Calculated lattice parameter a, lattice parameter b and band gap (method HSE06, code VASP 6.6.1) are tabulated for 9 crystals of space group Ama2. No calculation is involved in the mean atomic mass. It is fixed by the formula.

| crystal | a (Å) | b (Å) | mean atomic mass (u) | band gap (eV) |
|---|---|---|---|---|
| ZnCu2GeS4 | 7.57 | 7.5586 | 49 | 1.682 |
| ZnBeGeSnP4 | 7.64 | 7.6513 | 49 | 0.713 |
| Zn2GaAgS4 | 7.69 | 7.7510 | 55 | 1.513 |
| Mg2AlAgS4 | 7.91 | 7.8726 | 39 | 2.522 |
| MgGa2SiAs4 | 8.00 | 8.0302 | 61 | 0.778 |
| AlCuTe2 | 8.58 | 8.5627 | 86 | 0.723 |
| CdCu2SiTe4 | 8.63 | 8.6650 | 97 | 1.240 |
| Cu2HgSnTe4 | 8.83 | 8.8282 | 120 | 0.456 |
| MgAg2SnTe4 | 9.22 | 9.1772 | 109 | 0.820 |

Sorting by lattice parameter b gives the same order as sorting by lattice parameter a, for every crystal in the table. Splitting the table into the 4 crystals that contain tellurium and the rest gives mean lattice parameters a of 8.82 Å and 7.76 Å.